### Crystals of three elements: Debye temperature and heat capacity at 300 K

This table gives calculated Debye temperature and heat capacity at 300 K for 17 crystals of three elements. The method is PBEsol, and the calculations were done in VASP 6.6.1. The mean atomic mass comes from the formula alone, not from the calculations.

```
crystal            elastic Debye temperature (K)  isobaric heat capacity at 300 K (J/(K·mol of atoms))  mean atomic mass (u)
B2PN (P-4m2)                                1304                                                  13.0                  16.7
ScTi2B6 (R-3m)                              1207                                                  15.1                  22.8
MgScB4 (Pmmm)                               1100                                                  16.1                  18.8
LuZr2B6 (R-3m)                               823                                                  16.6                  46.9
Y2MgB6 (R-3m)                                814                                                  17.8                  29.7
NbAlRu2 (P4/mmm)                             497                                                  23.1                  80.5
ScAl2Ni3 (P-3m1)                             471                                                  23.5                  45.8
CaPd2P2 (Fmmm)                               378                                                  23.9                  63.0
Y3TlC (Pm-3m)                                359                                                  23.0                  96.6
Cu6AuPd (Fm-3m)                              345                                                  24.5                  85.6
LiCoSe2 (R-3m)                               317                                                  23.6                  56.0
BaAgAs (P-6m2)                               239                                                  24.9                 106.7
BaCu2Se2 (I4/mmm)                            232                                                  25.5                  84.5
Na4IBr3 (Pm-3m)                              199                                                  25.9                  57.3
MgHgTe2 (P-4m2)                              151                                                  24.0                 120.0
MgHg2Te3 (P3m1)                              143                                                  24.2                 134.7
CuAgI2 (P-4m2)                               142                                                  24.7                 106.3
```

There is a broad trend in the table. A higher heat capacity at 300 K tends to go with a lower Debye temperature, though not in every case. BaAgAs and MgHgTe2 go against this. Although BaAgAs has the higher heat capacity at 300 K of the two (24.9 J/(K·mol of atoms) and 24.0 J/(K·mol of atoms)), its Debye temperature of 239 K is higher than the 151 K of MgHgTe2. Crystals that contain boron, 5 in all, average 1050 K in Debye temperature, against 289 K for the rest.